Each of the 9 point defects in crystals that contain selenium in the table was calculated with PBE+D3(BJ) in VASP 6.6.1, and the columns give the defect formation energy and density of states near the Fermi level that came out.

```json
[
  {"crystal": "Mo4Te3SeS4", "crystal structure": "P3m1", "defect": "Te vacancy (site 1 of 3), cell of 35 atoms", "defect formation energy (eV)": 2.081, "DOS within 0.4 eV of the Fermi level (states/eV per atom)": 0.124},
  {"crystal": "PtSnSe3S", "crystal structure": "P3m1", "defect": "Li interstitial, cell of 25 atoms", "defect formation energy (eV)": -1.458, "DOS within 0.4 eV of the Fermi level (states/eV per atom)": 0.220},
  {"crystal": "ZrPtTeSe3", "crystal structure": "P3m1", "defect": "Zr-on-Pt antisite, cell of 24 atoms", "defect formation energy (eV)": -1.294, "DOS within 0.4 eV of the Fermi level (states/eV per atom)": 0.291},
  {"crystal": "Pt2TeSe3", "crystal structure": "P-3m1", "defect": "Se-on-Pt antisite (site 1 of 3), cell of 36 atoms", "defect formation energy (eV)": 1.466, "DOS within 0.4 eV of the Fermi level (states/eV per atom)": 0.330},
  {"crystal": "Bi4SeS", "crystal structure": "P-3m1", "defect": "S vacancy, cell of 35 atoms", "defect formation energy (eV)": 1.176, "DOS within 0.4 eV of the Fermi level (states/eV per atom)": 0.342},
  {"crystal": "W2Mo2Te7Se", "crystal structure": "Pm", "defect": "Te vacancy (site 6 of 7), cell of 23 atoms", "defect formation energy (eV)": 2.381, "DOS within 0.4 eV of the Fermi level (states/eV per atom)": 0.351},
  {"crystal": "Pt2SnSe6", "crystal structure": "P-3m1", "defect": "Sn vacancy, cell of 35 atoms", "defect formation energy (eV)": 3.261, "DOS within 0.4 eV of the Fermi level (states/eV per atom)": 0.351},
  {"crystal": "PtTeSe", "crystal structure": "P3m1", "defect": "Te vacancy, cell of 26 atoms", "defect formation energy (eV)": 2.541, "DOS within 0.4 eV of the Fermi level (states/eV per atom)": 0.411},
  {"crystal": "ZrTiSe2S2", "crystal structure": "P-3m1", "defect": "Zr vacancy, cell of 23 atoms", "defect formation energy (eV)": 8.763, "DOS within 0.4 eV of the Fermi level (states/eV per atom)": 0.508}
]
```

- Among these crystals, the Te vacancy in Mo4Te3SeS4 has the lowest density of states near the Fermi level, 0.124 states/eV per atom, while the Zr vacancy in ZrTiSe2S2 has the highest density of states near the Fermi level, 0.508 states/eV per atom.
- The defect formation energy and the density of states near the Fermi level broadly move together here. Where the defect formation energy is higher, the density of states near the Fermi level is mostly higher too.
- An example that breaks the trend is the Te vacancy in Mo4Te3SeS4, which has a higher defect formation energy than the Zr-on-Pt antisite in ZrPtTeSe3 (2.081 eV and -1.294 eV) but a density of states near the Fermi level that is lower (0.124 states/eV per atom and 0.291 states/eV per atom).